### Results for crystals of space group P-6 that contain tellurium: lattice parameter c and band gap

In the table that follows, 11 crystals of space group P-6 that contain tellurium are listed together with their lattice parameter c and band gap. These values were not measured but calculated, with PBEsol in VASP.

```json
[
  {"crystal": "Ti6FeTeS", "c (Å)": 3.27, "band gap (eV)": 0.00},
  {"crystal": "Hf6FeTeS", "c (Å)": 3.42, "band gap (eV)": 0.00},
  {"crystal": "Zr6FeTeS", "c (Å)": 3.48, "band gap (eV)": 0.00},
  {"crystal": "LiY3TeSeS3", "c (Å)": 4.26, "band gap (eV)": 1.56},
  {"crystal": "NaY3TeSeS3", "c (Å)": 4.27, "band gap (eV)": 1.34},
  {"crystal": "KY3TeSeS3", "c (Å)": 4.28, "band gap (eV)": 1.06},
  {"crystal": "Y3CuTeSeS3", "c (Å)": 4.29, "band gap (eV)": 1.60},
  {"crystal": "Y3AgTeSeS3", "c (Å)": 4.31, "band gap (eV)": 1.61},
  {"crystal": "Ba2MgTe3", "c (Å)": 4.90, "band gap (eV)": 1.21},
  {"crystal": "Ba2FeTe3", "c (Å)": 4.96, "band gap (eV)": 0.00},
  {"crystal": "Ba2CuTe3", "c (Å)": 5.22, "band gap (eV)": 0.00}
]
```

Across these crystals, the band gap did not follow the lattice parameter c in any recognisable way. The lattice parameter c increased step by step along the series LiY3TeSeS3 4.26 Å, NaY3TeSeS3 4.27 Å, KY3TeSeS3 4.28 Å, in which one element moved down its group and nothing else changed. For the 8 crystals that contain sulfur, the mean lattice parameter c was 3.95 Å. For the rest of the table it was 5.03 Å. The lattice parameter c of Ba2MgTe3, 4.90 Å, lay close to that of Ba2FeTe3, 4.96 Å. Their band gap, on the other hand, was clearly different: 1.21 eV against 0.00 eV.